Computed values of mean nearest-neighbour distance, density and minimum direct gap for crystals that contain germanium

Listed here are 14 crystals that contain germanium together with their mean nearest-neighbour distance, density and minimum direct gap, each value having been calculated at the HSE06 level in VASP.

```
crystal            structure  mean nearest-neighbour distance (Å)  density (g/cm³)  minimum direct gap (eV)
SiGeO4                   I-4                               1.6361             2.88                    6.852
GeO2                   I-42d                               1.7373             3.49                    6.030
GeO2                      P1                               1.7328             2.92                    5.740
TiGeO4                 I-4m2                               1.8918             4.67                    4.328
GeSnO3      cubic perovskite                               2.1675             6.19                    3.533
GeSiO3      cubic perovskite                               1.9322             5.43                    3.514
GeS2                P4_12_12                               2.2012             3.12                    3.462
Sr6GeO8                Fm-3m                               2.2665             4.80                    3.333
ZrGe2SnO6             P4/mmm                               2.1740             5.63                    2.847
Nb2Co2SiGe             P-4m2                               2.4189             7.66                    1.974
CdGeP2                 I-42d                               2.3920             4.57                    1.708
Si7Ge                   Pmm2                               2.3562             2.75                    1.286
ZnCu2GeSe4               I-4                               2.4100             5.46                    1.188
SiGe2Sn                 Pmm2                               2.4923             4.87                    0.524
```

A larger mean nearest-neighbour distance is usually accompanied by a smaller minimum direct gap in this table. Not every crystal fits. Nb2Co2SiGe has a larger mean nearest-neighbour distance than Si7Ge (2.4189 Å against 2.3562 Å), but a larger minimum direct gap (1.974 eV against 1.286 eV).

The 8 crystals that contain oxygen have a mean minimum direct gap of 4.522 eV, compared with 1.690 eV for the others. The minimum direct gap ranges from 0.524 eV for SiGe2Sn to 6.852 eV for SiGeO4.